**Bulk modulus and volume per atom in a set of crystals that contain bismuth**

The following table gives calculated values for the bulk modulus and volume per atom of 11 crystals that contain bismuth. All values come from PBEsol calculations performed in VASP.

| crystal | bulk modulus (GPa) | volume per atom (Å³) |
|---|---|---|
| NbRuBi (half-Heusler) | 168 | 20.2 |
| MgAgBi (half-Heusler) | 60 | 24.3 |
| Al5BiP4 (I-4) | 76 | 22.2 |
| GaBiO3 (P6_3/mmc) | 156 | 13.5 |
| CaMg2BiAs (P3m1) | 45 | 26.1 |
| GaAu2BiO4 (P-3m1) | 118 | 14.4 |
| NaBiO3 (R3c) | 100 | 13.3 |
| Sc4Bi3Sb (Pm-3m) | 66 | 25.8 |
| Mg3BiSb (C2/m) | 42 | 26.7 |
| PtBiSe (P2_13) | 108 | 22.3 |
| PbBi (P4/mmm) | 51 | 30.4 |

As a rule, those crystals whose bulk modulus is higher have a volume per atom that is smaller. Not every crystal fits. NbRuBi has a higher bulk modulus than NaBiO3 (168 GPa against 100 GPa), but a larger volume per atom (20.2 Å³ against 13.3 Å³). Averaged over the 3 crystals that contain oxygen, the volume per atom is 13.7 Å³. For the remaining crystals the average is 24.8 Å³.